We calculated the density of states near the Fermi level and shear modulus of 6 crystals that contain titanium with AM05, using VASP 6.6.1. The results are listed below. Mean atomic masses need no calculation of the kind above. They are read off the chemical formula.

| crystal | DOS within 0.2 eV of the Fermi level (states/eV per atom) | shear modulus (GPa) | mean atomic mass (u) |
|---|---|---|---|
| TiAs (rock salt) | 0.745 | 67.73 | 61.4 |
| TiP (rock salt) | 0.619 | 88.72 | 39.4 |
| TiRu (CsCl type) | 0.253 | 119.11 | 74.5 |
| TiOs (CsCl type) | 0.213 | 144.25 | 119.0 |
| TiC (rock salt) | 0.152 | 189.77 | 29.9 |
| TiN (rock salt) | 0.404 | 198.73 | 30.9 |

Compared pair by pair, the crystal whose density of states near the Fermi level is higher usually has the lower shear modulus. TiN and TiOs run counter to this tendency. The density of states near the Fermi level of TiN (0.404 states/eV per atom) exceeds that of TiOs (0.213 states/eV per atom), whereas the shear modulus of TiN (198.73 GPa) is higher than that of TiOs (144.25 GPa).